For 10 films that contain magnesium, we calculated the band gap and surface energy with LDA, using Quantum ESPRESSO. The results are collected in the table below.

```
crystal,crystal structure,film,band gap (eV),surface energy (J/m²)
MgO(001),rock salt,6.2 Å,3.635,1.155
MgSiO3(10-11),R-3,15.6 Å,3.488,2.049
MgZnSe2(11-20),R3m,4.0 Å,2.656,0.461
MgZn2S3(010),Cc,5.7 Å,2.531,0.717
Mg3ZnO4(11-20),P3m1,4.8 Å,2.343,1.499
MgTi2O5(001),Cmcm,14.8 Å,2.282,1.554
Mg4ZnO5(001),Immm,22.1 Å,2.043,2.514
MgSnSeS(11-20),R3m,5.9 Å,1.585,0.539
Mg2CdHg2Te3S2(010),Cm,6.5 Å,1.572,0.393
LaMgSi(110),I4_1md,7.7 Å,0.000,1.093
```

- The highest surface energy belongs to Mg4ZnO5(001), at 2.514 J/m². The lowest belongs to Mg2CdHg2Te3S2(010), at 0.393 J/m².
- Sorting by the surface energy does not put the band gap in any recognisable order here.
- Splitting the table helps here: 5 crystals contain oxygen, with a mean surface energy of 1.754 J/m², while the other crystals average 0.641 J/m².